## Crystals of space group Pmc2_1, maximum zone-centre phonon frequency without LO shift, formation energy and volume per atom

For 9 crystals of space group Pmc2_1, the table gives the maximum zone-centre phonon frequency without LO shift, formation energy and volume per atom as calculated with SevenNet-l3i5 in SevenNet 0.13.0.

```
crystal   max. phonon at Γ, no LO shift (cm⁻¹)  formation energy (eV/atom)  volume per atom (Å³)
Cu2IBr                                   152.4                      -0.268                 25.74
GaAlSb2                                  259.7                      -0.146                 30.05
PdPtSiGe                                 353.1                      -0.527                 16.03
PdPtSi2                                  360.9                      -0.614                 15.29
ScNbSiGe                                 370.8                      -0.643                 17.19
InAuSnO4                                 592.2                      -1.083                 13.95
NaInSnO4                                 597.3                      -1.644                 13.14
InAgSnO4                                 598.8                      -1.228                 13.82
InCuSnO4                                 603.7                      -1.253                 13.13
```

The volume per atom ranges from 13.13 Å³ for InCuSnO4 to 30.05 Å³ for GaAlSb2. Crystals with a larger volume per atom mostly have a higher formation energy as well. ScNbSiGe and PdPtSiGe run against this tendency. ScNbSiGe has the larger volume per atom, 17.19 Å³ against 16.03 Å³, but its formation energy, -0.643 eV/atom, is lower than the -0.527 eV/atom of PdPtSiGe. The 4 crystals that contain indium have a mean volume per atom of 13.51 Å³. The others have a mean of 20.86 Å³.